A table of ionisation energy, electron affinity and surface energy for films that contain copper

Each row of the table below is one of 11 films that contain copper. The columns give the ionisation energy, electron affinity and surface energy, which we calculated with r2SCAN in the unnamed code.

```
crystal            crystal structure    film  ionisation energy (eV)  electron affinity (eV)  surface energy (J/m²)
Sr2ZnCu2S2O2(100)             I4/mmm   4.0 Å                   2.021                   1.645                    0.8
Ba2Cu2O3(100)                   C2/m   6.5 Å                   3.435                   1.417                    0.6
SrCaCu2P2(11-20)               P-3m1   8.0 Å                   3.447                   2.501                    1.1
CuBiTeO(100)                  P4/nmm   4.0 Å                   3.730                   3.673                    0.3
CaCu2S2(11-20)                 P-3m1   7.7 Å                   3.991                   2.417                    0.7
LaInCu2O4(010)                  C2/m   7.3 Å                   4.227                   2.495                    0.7
ScGaCu2O4(11-20)               P-3m1   4.6 Å                   4.318                   3.265                    1.2
Cu2O(311)                      Pn-3m   6.4 Å                   4.787                   4.038                    1.0
Cu2SiSe3(010)                     Cc  17.4 Å                   5.191                   4.660                    0.4
CuBSe2(110)                    I-42d   9.3 Å                   5.256                   3.916                    0.3
CuSiAsS(11-20)                   R3m   3.8 Å                   5.501                   4.029                    0.5
```

The highest ionisation energy in the table belonged to CuSiAsS(11-20), with 5.501 eV, and the lowest to Sr2ZnCu2S2O2(100), with 2.021 eV. Next we compared the electron affinity with the ionisation energy. Crystals with a larger electron affinity mostly had a higher ionisation energy as well, though not in every case. Not all crystals followed this. Compared with CaCu2S2(11-20), SrCaCu2P2(11-20) had a larger electron affinity, 2.501 eV against 2.417 eV, and still a lower ionisation energy, 3.447 eV against 3.991 eV. We split the table into two groups. The 6 crystals that contain oxygen had a mean ionisation energy of 3.753 eV, and the rest had a mean of 4.677 eV.